Point defects in crystals that contain gallium and their calculated distance to the site's neighbours and change in volume per atom

The table below lists the distance to the site's neighbours and change in volume per atom of 18 point defects in crystals that contain gallium, calculated at the MACE-MPA-0+D3(BJ) level with MACE.

| crystal | crystal structure | defect | mean distance to neighbours (Å) | change in volume (%) |
|---|---|---|---|---|
| Ga3InTeSe3 | P3m1 | P-doped, cell of 32 atoms | 2.48 | −0.31 |
| ScGaO3 | Cm | Hg-doped, cell of 30 atoms | 2.37 | 3.04 |
| Ga2O3 | C2/m | Rh-doped, cell of 30 atoms | 2.05 | 0.93 |
| Ga8Te2Se3S3 | P3m1 | Si-doped, cell of 48 atoms | 2.52 | −0.35 |
| GaAlSb2 | R3m | Si-doped, cell of 28 atoms | 2.43 | −1.84 |
| Ga6In2Se5S3 | P3m1 | 16.7% Cd | 2.61 | 0.57 |
| Al4Ga2P3N3 | P3m1 | Sn-doped, cell of 48 atoms | 2.44 | 1.22 |
| GaS | R-3m | 7.14% Al | 2.35 | −0.37 |
| Mg2GaCuSe4 | I-42m | As-doped, cell of 40 atoms | 2.44 | 0.17 |
| GaSb | zinc blende | 6.25% Ta | 2.67 | 0.13 |
| Ga2In3As3P2 | R3m | 11.1% Te | 2.80 | 1.28 |
| Ga6In2TeSe7 | P3m1 | 16.7% Sn | 2.77 | 0.97 |
| GaIn3Te2Se2 | P3m1 | 25% I | 3.12 | −2.47 |
| Ga2Tl2TeSe3 | R3m | 8.33% Sb | 2.66 | 0.53 |
| GaHgSbTe | R3m | 25% Se | 2.68 | −2.15 |
| AlGa3In2SbAs5 | Cm | Cd-doped, cell of 36 atoms | 2.67 | −0.31 |
| AlGa3As2P2 | Cm | Pb-doped, cell of 32 atoms | 2.65 | 2.15 |
| Ga4Te3S | Cm | Zn-doped, cell of 32 atoms | 2.59 | 0.27 |

The distance to the site's neighbours is largest for GaIn3Te2Se2 with 25% I (3.12 Å) and smallest for Rh-doped Ga2O3 (2.05 Å). Within this table, the change in volume per atom and the distance to the site's neighbours show no clear relation to each other.